## Computed formation energy, mean nearest-neighbour distance and band gap for crystals that contain selenium

The table lists the formation energy, mean nearest-neighbour distance and band gap of 6 crystals that contain selenium, as calculated with rev-vdW-DF2 in VASP.

\begin{tabular}{lrrr}
\hline
crystal & formation energy (eV/atom) & mean nearest-neighbour distance (Å) & band gap (eV) \\
\hline
In8Se5S3 (Cm) & -0.5196 & 2.60 & 0.3 \\
HfWSe3S (P3m1) & -0.9064 & 2.57 & 0.0 \\
Ta2W2Te7Se (Pm) & -0.2362 & 2.70 & 0.0 \\
P8TeSe11 (P1) & -0.0122 & 2.34 & 1.3 \\
NbMoTe2Se2 (P-6m2) & -0.5684 & 2.67 & 0.0 \\
ZrPtSe2S2 (P3m1) & -0.9638 & 2.53 & 0.2 \\
\hline
\end{tabular}

Crystals with a larger mean nearest-neighbour distance mostly have a smaller band gap. Not all crystals follow this pattern. For In8Se5S3, the mean nearest-neighbour distance is 2.60 Å and thus larger than the 2.57 Å of HfWSe3S, while the band gap of In8Se5S3 (0.3 eV) is larger than that of HfWSe3S (0.0 eV).